# Crystals that contain scandium: calculated minimum direct gaps

The table lists the minimum direct gaps of 10 crystals that contain scandium, calculated with PBE in CP2K. Before these calculations, all structures had been relaxed with PBE+D3(BJ). Values of mean atomic mass follow from each formula and are not outputs of the calculations.

| crystal | structure | mean atomic mass (u) | minimum direct gap (eV) |
|---|---|---|---|
| ScAlO3 | P3m1 | 24 | 3.58 |
| ScNbCl8 | P2 | 42 | 1.47 |
| YScCl6 | R3 | 43 | 4.03 |
| ScTaCl8 | P2 | 51 | 2.06 |
| ScVAs2Cl2 | Pm | 53 | 0.40 |
| ScAuO2 | P3m1 | 68 | 0.29 |
| ScSbTeSe2 | R3m | 90 | 0.65 |
| ScAuBr4 | C2/m | 94 | 0.72 |
| ScSb3Te4Se2 | Pm | 108 | 0.57 |
| ScAuI4 | C2/m | 125 | 0.31 |

As a tendency, minimum direct gap and mean atomic mass move in opposite directions across these crystals. Against this tendency, ScAuBr4 combines a larger minimum direct gap than ScVAs2Cl2 (0.72 eV against 0.40 eV) with a mean atomic mass that is higher (94 u against 53 u). The 3 crystals that contain gold have a mean minimum direct gap of 0.44 eV, the others a mean of 1.82 eV. Of all entries, YScCl6 has the largest minimum direct gap, 4.03 eV, and ScAuO2 the smallest, 0.29 eV. The results say nothing about whether all of these crystals can be made, and some of them exist only on paper.